## A table of formation energy and band gap for crystals that contain magnesium

We calculated the formation energy and band gap of 14 crystals that contain magnesium with PBEsol, using VASP, and list them in the table.

```
crystal              formation energy (eV/atom)  band gap (eV)
Mg2ZnCdSe2S2 (C2/m)                       -0.90          0.543
MgZn3Se2S2 (Cm)                           -0.85          1.514
Mg4Ga2Ag2Se3S5 (P1)                       -0.91          1.802
Mg3Zn3Cd2Se8 (Cmm2)                       -0.83          1.419
Mg4HfN4 (P-43m)                           -0.85          2.354
MgCd3Se3S (R3m)                           -0.73          0.832
LiMg14Sn (Amm2)                           -0.05          0.000
MgInNi2 (Heusler)                         -0.21          0.000
MgZn2S3 (C222)                            -1.00          2.399
Mg2SiSnSb4 (I-4)                          -0.05          0.655
MgPbS2 (R-3m)                             -0.96          0.714
Mg3In2GeO8 (Cm)                           -2.18          1.822
MgCd2S3 (Immm)                            -0.84          0.577
Na5Mg (P-62m)                              0.06          0.000
```

Crystals with a larger band gap tend to have a lower formation energy. Not every pair fits, however. Compared with Mg2ZnCdSe2S2, Mg3Zn3Cd2Se8 has the larger band gap, 1.419 eV against 0.543 eV, and still its formation energy of -0.83 eV/atom is higher than the -0.90 eV/atom of Mg2ZnCdSe2S2.